The following table holds calculated effective electron mass and band gap for 10 crystals that contain nitrogen. The calculations used vdW-DF2 and were run in SIESTA 5.4.2. The structures entering these calculations are those obtained earlier by relaxation with PBE. Mean atomic masses are given by the formula of each crystal and are not calculated results.

| crystal | structure | mean atomic mass (u) | electron mass (mₑ) | band gap (eV) |
|---|---|---|---|---|
| YGa2InN4 | Cm | 49.90 | 0.100 | 0.5 |
| AlGaIn2N4 | Cm | 47.80 | 0.119 | 0.9 |
| ScAlIn2N4 | Cm | 44.70 | 0.198 | 1.4 |
| AlIn2BN4 | Cm | 40.43 | 0.175 | 0.7 |
| YAl2InN4 | Cm | 39.21 | 0.220 | 1.9 |
| MgZn3Si2Sn2N8 | C2 | 39.13 | 0.213 | 1.7 |
| YInB2N4 | Cm | 35.17 | 0.468 | 0.7 |
| Mg3ZnSi2Sn2N8 | C2 | 34.00 | 0.247 | 2.1 |
| Sc5GaN6 | C2/m | 31.55 | 0.270 | 0.4 |
| Ga2InB3N6 | P3m1 | 30.89 | 0.528 | 0.7 |

A larger effective electron mass is, for the most part, accompanied by a lower mean atomic mass. ScAlIn2N4 and AlIn2BN4 go against this tendency: ScAlIn2N4 has the larger effective electron mass of the two (0.198 mₑ against 0.175 mₑ), yet its mean atomic mass, 44.70 u, is higher than that of AlIn2BN4, 40.43 u.